Crystals that contain silicon: density, formation energy and volume per atom

Table of density, formation energy and volume per atom for 10 crystals that contain silicon. The calculations were done in SevenNet 0.13.0 with SevenNet-0.

\begin{tabular}{lrrrr}
\hline
crystal & structure & density (g/cm³) & formation energy (eV/atom) & volume per atom (Å³) \\
\hline
Si3SnO8 & C2 & 2.8 & -2.46 & 16.54 \\
NbSi2BiO8 & I-4m2 & 5.6 & -2.29 & 11.96 \\
SiGe3O8 & R-3 & 6.1 & -1.64 & 8.54 \\
HfCo2WSi2 & Pmc2\_1 & 10.9 & -0.70 & 13.59 \\
WMoSi4 & P4/mmm & 7.9 & -0.49 & 13.66 \\
NiPdSiGe & P2\_1/m & 7.6 & -0.46 & 14.47 \\
W2MoSi6 & C222 & 8.6 & -0.43 & 13.62 \\
Co2SiGe & Pmc2\_1 & 7.3 & -0.40 & 12.45 \\
Si2GeC3 & P6\_3mc & 4.1 & -0.04 & 11.08 \\
Si4GeC3 & Cm & 3.5 & 0.52 & 13.10 \\
\hline
\end{tabular}

In this table, volume per atom and density don't show any clear relation. The density follows from two numbers: mean atomic mass in u divided by volume per atom in Å³, times 1.6605 for g/cm³. The 3 crystals that contain tungsten have a mean density of 9.1 g/cm³. For the others the mean is 5.3 g/cm³.